**Computed shear modulus and elastic constant C12 across crystals that contain hafnium**

The table covers 15 crystals that contain hafnium. Each row gives shear modulus and elastic constant C12 as calculated with MACE-MPA-0, using MACE 0.3.16.

```
crystal,structure,shear modulus (GPa),C12 (GPa)
Sr2HfTiO6,P4/m,100.9,85.97
K2HfRuO6,Fm-3m,82.9,70.99
HfRu2Ge,P4/mmm,98.2,149.05
Ba2HfTiO6,Fm-3m,96.8,102.12
ThHfPd6,P6_3/mmc,62.0,128.75
BaSrHf6O12,R3m,25.1,107.57
ZrHfGe2O8,I-4,90.4,148.10
HfNiSi,half-Heusler,76.4,116.26
HfNb2O6,P-3m1,78.7,202.24
Hf4NbN5,R-3m,123.1,189.76
HfTiWC,P-6m2,57.9,183.85
Hf4AlN3,P6_3/mmc,112.1,118.63
Hf4Zn3SnO12,Im-3,80.1,111.58
Hf4MoN5,R-3m,111.6,201.48
Zr2HfSiO8,I-42m,30.0,212.41
```

I see no clear relation between the elastic constant C12 and the shear modulus in this table. Averaged over the crystals that contain nitrogen, 3 in all, the shear modulus is 115.6 GPa. For the rest it is 73.3 GPa.